### Crystals that contain antimony: maximum zone-centre phonon frequency without LO shift and mean nearest-neighbour distance

The table lists the maximum zone-centre phonon frequency without LO shift and mean nearest-neighbour distance of 14 crystals that contain antimony, which we calculate with r2SCAN in the unnamed code.

```
crystal      structure  max. phonon at Γ, no LO shift (cm⁻¹)  mean nearest-neighbour distance (Å)
NbSbO4            Pnna                                916.97                                1.932
InNi2SbO6           R3                                680.49                                2.017
Ba2LaSbO6          R-3                                721.20                                2.192
Nb2SbC        P6_3/mmc                                585.96                                2.400
GaIn3SbP3          R3m                                312.71                                2.502
In6SbP5           P3m1                                328.91                                2.581
Ga5Sb4As           R3m                                251.29                                2.592
GaIn4Sb2P3        Imm2                                314.31                                2.604
Gd4BiSbC4       P4/mmm                                535.40                                2.606
Al5GaSb6          P3m1                                331.62                                2.670
In5Sb2As3         Imm2                                218.33                                2.680
Al3Ga2InSb6       P3m1                                326.63                                2.683
GaAlSb2           C2/m                                254.36                                2.833
La5Sb3        P6_3/mcm                                144.78                                3.259
```

Where the mean nearest-neighbour distance is larger, the maximum zone-centre phonon frequency without LO shift is usually lower. Gd4BiSbC4 and GaIn3SbP3 run against this tendency: Gd4BiSbC4 has the larger mean nearest-neighbour distance of the two (2.606 Å against 2.502 Å), yet its maximum zone-centre phonon frequency without LO shift, 535.40 cm⁻¹, is higher than that of GaIn3SbP3, 312.71 cm⁻¹. Averaged over the 3 crystals that contain oxygen, the maximum zone-centre phonon frequency without LO shift comes to 772.89 cm⁻¹, against 327.66 cm⁻¹ for the rest.